## Table of crystals of space group Pnma with their volume per atom and minimum direct gap

Calculations with PBE, run in VASP, provide the volume per atom and minimum direct gap of the 18 crystals of space group Pnma in the table below.

```
crystal,volume per atom (Å³),minimum direct gap (eV)
ZnAl2O4,9.7,3.2
ScGaO3,10.4,4.0
YCoO3,10.5,0.3
LiTaO3,10.7,2.5
GaInO3,11.0,1.5
CaH2,11.9,3.7
LuScO3,12.3,4.6
InBiO3,14.2,2.4
SrH2,14.9,3.8
Ba2WO5,16.0,2.8
BaH2,18.5,3.4
CuSbS2,21.3,0.8
NbTlS3,24.2,0.6
CuSbSe2,24.6,0.6
SrSnSe3,28.4,0.4
Sc2PbTe4,31.2,0.7
CsPbCl3,35.5,3.5
CsSrBr3,42.4,4.5
```

The minimum direct gap does not follow the volume per atom in any clear way here. If we average over the 3 crystals that contain hydrogen, we obtain a minimum direct gap of 3.6 eV. The remaining crystals give 2.2 eV.

Measured volumes are usually slightly smaller than those from PBE, so its densities are usually slightly too low.